### Selected crystals of space group R-3m: calculated density, elastic constant C33 and volume per atom

The table lists the density, elastic constant C33 and volume per atom of 10 crystals of space group R-3m, calculated with PET-OMat-S in UPET.

| crystal | density (g/cm³) | C33 (GPa) | volume per atom (Å³) |
|---|---|---|---|
| Cs4CrPtF12 | 4.286 | 21.8 | 21.666 |
| Sn5Te3Se2 | 6.132 | 53.9 | 30.714 |
| AuBiS2 | 8.835 | 80.1 | 22.088 |
| In2Pd3 | 10.190 | 108.6 | 17.890 |
| Li3Fe3PdO8 | 4.580 | 140.8 | 10.219 |
| HfVGe2 | 8.750 | 152.9 | 17.776 |
| LiAl2CuPd4 | 8.250 | 236.1 | 13.840 |
| TaMo3N4 | 10.502 | 333.2 | 10.373 |
| Al4CoNiRu2 | 6.998 | 345.8 | 12.685 |
| YSc6N7 | 4.524 | 394.8 | 11.974 |

The elastic constant C33 ranges from 21.8 GPa for Cs4CrPtF12 to 394.8 GPa for YSc6N7. Crystals with a larger volume per atom tend to have a lower elastic constant C33. A deviation: Al4CoNiRu2 has volume per atom 12.685 Å³ and elastic constant C33 345.8 GPa, while Li3Fe3PdO8 has volume per atom 10.219 Å³ and elastic constant C33 140.8 GPa. Although the volume per atom of Al4CoNiRu2 is larger, its elastic constant C33 is higher. Li3Fe3PdO8 (volume per atom 10.219 Å³) and TaMo3N4 (volume per atom 10.373 Å³) are nearly equal in volume per atom but not in elastic constant C33, which is 140.8 GPa for Li3Fe3PdO8 and 333.2 GPa for TaMo3N4.